Computed density, mean nearest-neighbour distance and formation energy of crystals of space group Fm-3m

For 9 crystals of space group Fm-3m I ran PET-OMat-S calculations in UPET. The table gives the resulting density, mean nearest-neighbour distance and formation energy. Unlike the other columns, the mean atomic mass needs no calculation. The formula gives it.

| crystal | mean atomic mass (u) | density (g/cm³) | mean nearest-neighbour distance (Å) | formation energy (eV/atom) |
|---|---|---|---|---|
| PdPt3 | 172.91 | 18.35 | 2.73 | 0.05 |
| GaOs3 | 160.10 | 18.21 | 2.67 | 0.45 |
| CdAu3 | 175.83 | 15.64 | 2.89 | -0.11 |
| Cu3Ir | 95.71 | 12.55 | 2.54 | 0.18 |
| Co7Pt | 75.95 | 10.86 | 2.54 | 0.00 |
| NiCu3 | 62.33 | 8.98 | 2.46 | 0.04 |
| Ti6AlTlN2 | 54.66 | 6.24 | 2.26 | -0.88 |
| Rb2WCl6 | 63.05 | 3.48 | 2.67 | -1.57 |
| Na3In | 45.95 | 2.53 | 3.40 | -0.07 |

- The formation energy ranges from -1.57 eV/atom for Rb2WCl6 to 0.45 eV/atom for GaOs3.
- Where the formation energy is higher, the density is mostly higher as well.
- NiCu3 and CdAu3 go against this. NiCu3 has the higher formation energy (0.04 eV/atom against -0.11 eV/atom), yet its density is lower: 8.98 g/cm³ against 15.64 g/cm³.
- I see one more departure in Na3In and Ti6AlTlN2. Although Na3In has the higher formation energy at -0.07 eV/atom (Ti6AlTlN2: -0.88 eV/atom), the density of Na3In is lower, at 2.53 g/cm³ compared with 6.24 g/cm³ for Ti6AlTlN2.